**Calculated density of states near the Fermi level and lattice parameter c of crystals of space group Pm**

For 9 crystals of space group Pm, the density of states near the Fermi level and lattice parameter c come from calculations with PBE in SIESTA 5.4.2. The table collects them.

```
crystal,DOS within 0.2 eV of the Fermi level (states/eV per atom),c (Å)
ZrHfNi2Si4,0.28,5.711
Cu3Ag3Sn2,0.27,6.041
Ni2Ir2SiGe3,0.36,6.074
V2NiPtSi4,0.39,6.182
PdPtSiGe,0.26,6.217
Ta2VMoP4,0.39,6.346
Cu4AgPt,0.30,6.536
Pt5IrSiGe2,0.44,6.542
Ti4Ge3C,0.56,6.743
```

As a tendency, the lattice parameter c is larger in crystals whose density of states near the Fermi level is higher. V2NiPtSi4 and Cu4AgPt go against this. V2NiPtSi4 has a higher density of states near the Fermi level (0.39 states/eV per atom against 0.30 states/eV per atom), yet its lattice parameter c is smaller (6.182 Å against 6.536 Å). Of all crystals in the table, Ti4Ge3C has the highest density of states near the Fermi level and PdPtSiGe the lowest.

Whether every crystal in this list can be made is not shown by these calculations. Some are known only on paper.